## Effective electron mass, effective hole mass, volume per atom and minimum direct gap across a set of crystals that contain gallium

The table lists the effective electron mass, effective hole mass, volume per atom and minimum direct gap of 8 crystals that contain gallium, all calculated with PBEsol in the unnamed code.

| crystal | structure | electron mass (mₑ) | hole mass (mₑ) | volume per atom (Å³) | minimum direct gap (eV) |
|---|---|---|---|---|---|
| AlGaSbAs | R3m | 0.080 | 0.111 | 25.655 | 0.4 |
| AlGa2SbP2 | Imm2 | 0.160 | 0.184 | 22.834 | 0.7 |
| Ga4SbAsP2 | I-42m | 0.059 | 0.113 | 22.648 | 0.5 |
| AlGa2BP4 | P3m1 | 0.233 | 0.306 | 18.000 | 0.6 |
| NaMgGaO3 | C2/c | 0.315 | 2.270 | 11.670 | 2.3 |
| ScAlGa2O6 | P-6m2 | 0.278 | 0.697 | 10.569 | 2.6 |
| ScAl2GaO6 | R3 | 0.444 | 1.685 | 9.566 | 4.8 |
| Al2GaB2N5 | R3m | 0.404 | 0.680 | 8.829 | 3.5 |

AlGaSbAs has the largest volume per atom in the table, 25.655 Å³, while Al2GaB2N5 has the smallest, 8.829 Å³. A larger minimum direct gap usually comes with a smaller volume per atom here, with some exceptions. Compare AlGa2SbP2 and Ga4SbAsP2. The minimum direct gap of AlGa2SbP2 is larger (0.7 eV against 0.5 eV), but its volume per atom is larger (22.834 Å³ against 22.648 Å³). Split the table: the 3 crystals that contain antimony average 23.712 Å³ in volume per atom, the remaining ones 11.727 Å³.

One limit of these calculations is that they do not show whether the crystals can be made. Some of them are purely on paper.